Using VASP 6.6.1 with r2SCAN, I calculated the minimum direct gaps of 9 crystals of four elements, and these are the values. I used structures that had been relaxed beforehand with PBEsol. The mean atomic mass is not a calculated result but follows from the formula. Some of these crystals exist only on paper, and calculations like these do not tell whether all of them can be made.

```
crystal     structure  mean atomic mass (u)  minimum direct gap (eV)
Cs2GeSnI6        P4/m                121.86                      0.3
Ga4SbAs2P       P-42m                 72.68                      0.5
ZnBeTeSe         P3m1                 70.24                      1.9
ZrCu2PbS4          Pm                 69.22                      0.6
BaSrHf2O6       I-42m                 67.79                      4.5
KY2AgO4          C2/m                 48.60                      3.0
K4ScTaCl12       R-3m                 44.87                      1.9
La2ScAlO6       P-6m2                 44.58                      3.8
Zr2SiGeO8        P3m1                 34.26                      4.5
```

As a tendency, the crystals whose minimum direct gap is larger have a lower mean atomic mass. Compared with K4ScTaCl12, BaSrHf2O6 has a larger minimum direct gap (4.5 eV against 1.9 eV) and still a mean atomic mass that is higher (67.79 u against 44.87 u).